### A table of volume per atom, elastic constant C11 and elastic constant C33 for crystals of space group P3m1

The table below lists the volume per atom, elastic constant C11 and elastic constant C33 of 16 crystals of space group P3m1, all calculated with PET-OMat-S+D3(BJ) in UPET.

\begin{tabular}{lrrr}
\hline
crystal & volume per atom (Å³) & C11 (GPa) & C33 (GPa) \\
\hline
ZrSiC2 & 13.18 & 282.0 & 337.4 \\
HfPtS4 & 20.10 & 156.2 & 41.1 \\
Zr2HfSeS5 & 22.16 & 129.2 & 51.5 \\
CdZnS2 & 22.23 & 90.4 & 122.6 \\
Zn2BrCl3 & 22.24 & 69.7 & 27.8 \\
Ga2InAs3 & 24.82 & 105.0 & 122.8 \\
Sn3Se5S & 25.07 & 107.3 & 21.3 \\
Cd2HgS3 & 25.44 & 85.5 & 90.3 \\
Al3GaIn4Se6S2 & 25.81 & 81.7 & 43.4 \\
Al2TeSe & 27.34 & 76.6 & 35.7 \\
BaBeSe2 & 28.40 & 34.1 & 114.3 \\
Zn3Cd3Te5S & 29.76 & 67.6 & 86.5 \\
Bi2TeSe & 31.49 & 68.0 & 56.2 \\
MgCd2Te2Se & 31.93 & 62.4 & 66.9 \\
Bi3Te2Se & 32.40 & 65.0 & 46.3 \\
Ca2BiI & 38.97 & 40.1 & 47.5 \\
\hline
\end{tabular}

On the whole, a higher elastic constant C11 goes with a smaller volume per atom in this table. Cd2HgS3 and Zn2BrCl3 run against this tendency: the elastic constant C11 of Cd2HgS3 is higher (85.5 GPa against 69.7 GPa), yet its volume per atom is larger (25.44 Å³ against 22.24 Å³).